### Crystals that contain lutetium: density and electronic permittivity

This table covers 11 crystals that contain lutetium. It shows density and electronic permittivity. These were computed with PBEsol, using VASP. Mean atomic mass comes from the formula alone. No calculation is needed.

| crystal | structure | density (g/cm³) | electronic relative permittivity | mean atomic mass (u) |
|---|---|---|---|---|
| LuGaO3 | Cm | 5.968 | 3.316 | 58.5 |
| LuYAl2O6 | P-3m1 | 6.045 | 3.873 | 41.4 |
| Li2LuInO4 | I-4m2 | 6.897 | 4.106 | 46.0 |
| LuAlGa2O6 | R3 | 7.083 | 4.117 | 43.7 |
| LuScAl2O6 | P-6m2 | 5.225 | 4.255 | 37.0 |
| BaNa3LuSe4 | P-43m | 3.950 | 4.411 | 77.5 |
| LuVO4 | I4_1/amd | 6.446 | 4.505 | 48.3 |
| LaLuMgO4 | I4mm | 7.762 | 4.615 | 57.5 |
| LuGaO3 | R3m | 7.675 | 5.078 | 58.5 |
| LuSbO3 | R-3 | 7.922 | 5.264 | 68.9 |
| LuCuBrN | P3m1 | 7.795 | 7.107 | 83.1 |

The electronic permittivity ranges from 3.316 for LuGaO3 (Cm) to 7.107 for LuCuBrN. Electronic permittivity and density tend to go together. Where the electronic permittivity is higher, the density is usually higher too.

The tendency does not hold for BaNa3LuSe4 and LuYAl2O6. The electronic permittivity is 4.411 for BaNa3LuSe4 and 3.873 for LuYAl2O6. The density is 3.950 g/cm³ for BaNa3LuSe4 and 6.045 g/cm³ for LuYAl2O6, so lower for BaNa3LuSe4. The same happens with LuScAl2O6 and Li2LuInO4. Here LuScAl2O6 has a higher electronic permittivity of 4.255, while Li2LuInO4 has 4.106. Still, the density of LuScAl2O6 is lower: 5.225 g/cm³, compared with 6.897 g/cm³ for Li2LuInO4.